Mean nearest-neighbour distance and surface energy calculated for films that contain calcium

Using SevenNet 0.13.0, we computed the mean nearest-neighbour distance and surface energy of 8 films that contain calcium at the SevenNet-0 level. The results are listed in the table.

```
crystal          crystal structure    film  mean nearest-neighbour distance (Å)  surface energy (J/m²)
CaGe2(11-20)                  R-3m   6.0 Å                                 2.70                  0.505
CaSnO3(10-11)                  R-3   4.5 Å                                 2.13                  0.889
CaO(001)                 rock salt   7.2 Å                                 2.38                  0.619
CaSc2CO2(100)               I4/mmm   5.9 Å                                 2.19                  1.008
CaZn2Sb2(10-11)              P-3m1   6.9 Å                                 2.75                  0.273
Ca2PbF6(10-10)               P-3m1  10.4 Å                                 2.30                  0.567
CaI2(001)                     Pnnm   9.1 Å                                 3.05                  0.202
SrCaTeS(11-20)                 R3m   4.4 Å                                 2.80                  0.489
```

The mean nearest-neighbour distance and the surface energy are inversely correlated: where the mean nearest-neighbour distance is larger, the surface energy is usually lower. For CaO(001) and Ca2PbF6(10-10) the trend is reversed: CaO(001) has the larger mean nearest-neighbour distance of the two (2.38 Å against 2.30 Å), while its surface energy is higher (0.619 J/m² against 0.567 J/m²). The surface energy ranges from 0.202 J/m² for CaI2(001) to 1.008 J/m² for CaSc2CO2(100).